The maximum gap near the Fermi level and distance to the site's neighbours of point defects in crystals that contain sulfur from calculation

We start with 7 point defects in crystals that contain sulfur. Their maximum gap near the Fermi level and distance to the site's neighbours were calculated with PBE in VASP, and the table shows the results.

| crystal | crystal structure | defect | max. gap near the Fermi level (eV) | mean distance to neighbours (Å) |
|---|---|---|---|---|
| Zn2SeS | R3m | Cl-doped, cell of 28 atoms | 1.407 | 2.6362 |
| ScAgS2 | R3m | P-doped, cell of 28 atoms | 1.071 | 2.5525 |
| MgZn2CdS4 | R3m | Ga-doped, cell of 32 atoms | 1.247 | 2.4755 |
| Sb2S3 | – | 8.33% Cd, sheet | 1.189 | 2.6977 |
| MgZnCdS3 | P3m1 | In-doped, cell of 36 atoms | 1.273 | 2.5900 |
| KLuS2 | R-3m | 25% Sr | 2.062 | 3.0651 |
| Cu2ZnSnS4 | I-42m | Ga-doped, cell of 32 atoms | 0.285 | 2.3317 |

KLuS2 with 25% Sr stands out with the largest maximum gap near the Fermi level in the table (2.062 eV), while the smallest maximum gap near the Fermi level belongs to Ga-doped Cu2ZnSnS4 (0.285 eV). As a rule, though not without exceptions, the crystals whose maximum gap near the Fermi level is larger also have a larger distance to the site's neighbours. Not every pair follows this pattern. Compare In-doped MgZnCdS3 and Sb2S3 with 8.33% Cd: In-doped MgZnCdS3 has the larger maximum gap near the Fermi level, 1.273 eV to 1.189 eV, and still its distance to the site's neighbours, 2.5900 Å, is smaller than the 2.6977 Å of Sb2S3 with 8.33% Cd.